This table holds calculated values of band gap and electron affinity for 8 films with (001) faces that contain germanium. The calculations used PBEsol and were run in GPAW.

```
crystal          crystal structure                               film  band gap (eV)  electron affinity (eV)
Ge3Sn3S4O8(001)                  –              8 Å, S at the surface           0.46                    5.77
SiGe2Cl(001)                     –  10 Å, H-capped, Cl at the surface           0.67                    5.13
GeTe(001)                   P4/nmm                             13.3 Å           0.39                    4.15
SiGe(001)                     Pmma                   22.2 Å, H-capped           0.59                    3.90
Si2Ge(001)                    C2/m                   10.0 Å, H-capped           1.15                    3.72
SiGe2H(001)                      –   10 Å, H-capped, H at the surface           0.88                    3.68
Ge(001)                   P4_32_12                    5.3 Å, H-capped           1.83                    3.38
Mg3Ge2O5(001)                    –            10 Å, Ge at the surface           1.88                    3.19
```

The electron affinity and the band gap tend to move in opposite directions. Where the electron affinity is larger, the band gap is mostly smaller. Ge3Sn3S4O8(001) and GeTe(001) go against this tendency. Ge3Sn3S4O8(001) has the larger electron affinity (5.77 eV against 4.15 eV), yet its band gap, 0.46 eV, is larger than that of GeTe(001), 0.39 eV.